**Table of Fermi velocity and density of states near the Fermi level for crystals of space group C2/m**

Listed below are 8 crystals of space group C2/m. Their Fermi velocity and density of states near the Fermi level were calculated in FLEUR with PBE. Geometries come from a relaxation with PBEsol. Mean atomic mass comes from the formula alone.

\begin{tabular}{lrrr}
\hline
crystal & mean atomic mass (u) & mean Fermi velocity (×10⁵ m/s) & DOS within 0.2 eV of the Fermi level (states/eV per atom) \\
\hline
Au3Pt & 196 & 7.643 & 0.40 \\
CoPt2Rh & 138 & 3.046 & 1.38 \\
RhRu & 102 & 5.111 & 1.14 \\
In2Cu & 98 & 10.714 & 0.33 \\
CoPd2Rh & 94 & 2.988 & 1.27 \\
Co2NiPt & 93 & 3.047 & 1.03 \\
GaIn & 92 & 13.768 & 0.40 \\
CoNi2Rh & 70 & 2.956 & 1.21 \\
\hline
\end{tabular}

Fermi velocity tends to fall as density of states near the Fermi level rises in this table. CoPt2Rh and CoNi2Rh go against this. CoPt2Rh has the higher density of states near the Fermi level (1.38 states/eV per atom against 1.21 states/eV per atom) but a higher Fermi velocity (3.046 ×10⁵ m/s against 2.956 ×10⁵ m/s). Density of states near the Fermi level rises steadily along CoNi2Rh 1.21 states/eV per atom, CoPd2Rh 1.27 states/eV per atom, CoPt2Rh 1.38 states/eV per atom, where one element moves down its group. The 4 crystals that contain rhodium have a mean density of states near the Fermi level of 1.25 states/eV per atom, the others 0.54 states/eV per atom. The highest density of states near the Fermi level belongs to CoPt2Rh at 1.38 states/eV per atom, the lowest density of states near the Fermi level to In2Cu at 0.33 states/eV per atom.